This table summarizes lattice parameter a and maximum zone-centre phonon frequency without LO shift of 9 crystals of space group I4_1/a, as computed at the PBEsol level with VASP.

```
crystal   a (Å)  max. phonon at Γ, no LO shift (cm⁻¹)
HfSiO4   4.7127                                   886
HfGeO4   4.8424                                   773
NaAlH4   4.9281                                  1746
SbAsO4   5.0359                                   756
HfSnO4   5.0590                                   718
AuReO4   5.4555                                   878
KIO4     5.7529                                   825
BaMoS4   6.3368                                   492
SrWSe4   6.5182                                   314
```

Across the set, maximum zone-centre phonon frequency without LO shift spans 314 cm⁻¹ (SrWSe4) to 1746 cm⁻¹ (NaAlH4). Crystals with a higher maximum zone-centre phonon frequency without LO shift tend to have a smaller lattice parameter a. An exception is AuReO4, whose maximum zone-centre phonon frequency without LO shift of 878 cm⁻¹ exceeds that of HfGeO4 (773 cm⁻¹), yet whose lattice parameter a (5.4555 Å) is larger than that of HfGeO4 (4.8424 Å). The trend is also broken by KIO4, whose maximum zone-centre phonon frequency without LO shift (825 cm⁻¹) is higher than that of SbAsO4 (756 cm⁻¹) but whose lattice parameter a (5.7529 Å) is larger than the 5.0359 Å found for SbAsO4. Replacing one element by its heavier group neighbour lowers maximum zone-centre phonon frequency without LO shift each time: HfSiO4 886 cm⁻¹, HfGeO4 773 cm⁻¹, HfSnO4 718 cm⁻¹.